Here we collect 10 crystals of space group Cmcm and list their mean nearest-neighbour distance, minimum optical phonon frequency and maximum zone-centre phonon frequency without LO shift. All values were calculated with PET-OMat-S, using UPET 0.3.1.

\begin{tabular}{lrrr}
\hline
crystal & mean nearest-neighbour distance (Å) & min. optical phonon at Γ (cm⁻¹) & max. phonon at Γ, no LO shift (cm⁻¹) \\
\hline
YbSi & 2.6941 & 101 & 339 \\
CeFeNiSi & 2.4729 & 76 & 414 \\
SiGe3 & 2.4279 & 60 & 380 \\
Na2CrO4 & 1.8580 & 44 & 935 \\
Na2MoO4 & 1.9374 & 41 & 836 \\
Na2WO4 & 1.9655 & 26 & 884 \\
TaCoCu & 2.5135 & -32 & 371 \\
Co6Ru & 2.3656 & -72 & 320 \\
VC & 2.0308 & -405 & 582 \\
CrHSe2 & 2.1503 & -715 & 930 \\
\hline
\end{tabular}

Here maximum zone-centre phonon frequency without LO shift and mean nearest-neighbour distance tend to go in opposite directions: where the maximum zone-centre phonon frequency without LO shift is higher, the mean nearest-neighbour distance is mostly smaller. A counterexample is CeFeNiSi, which has a higher maximum zone-centre phonon frequency without LO shift than Co6Ru (414 cm⁻¹ against 320 cm⁻¹) and still a mean nearest-neighbour distance that is larger (2.4729 Å against 2.3656 Å). Another pair that goes against the trend is CrHSe2 and Na2MoO4. The maximum zone-centre phonon frequency without LO shift of CrHSe2 is higher, 930 cm⁻¹ versus 836 cm⁻¹, but its mean nearest-neighbour distance of 2.1503 Å is larger than the 1.9374 Å of Na2MoO4. It helps to group the crystals. Those that contain sodium, 3 in all, have a mean maximum zone-centre phonon frequency without LO shift of 885 cm⁻¹, while the others come to 477 cm⁻¹. The maximum zone-centre phonon frequency without LO shift runs from 320 cm⁻¹ for Co6Ru up to 935 cm⁻¹ for Na2CrO4. The series Na2CrO4 935 cm⁻¹, Na2MoO4 836 cm⁻¹, Na2WO4 884 cm⁻¹ changes one element within its group, and the maximum zone-centre phonon frequency without LO shift goes up at some steps and down at others. If a negative number appears among the phonon frequencies below, it represents an imaginary frequency, and that signals that the structure is not stable in this form.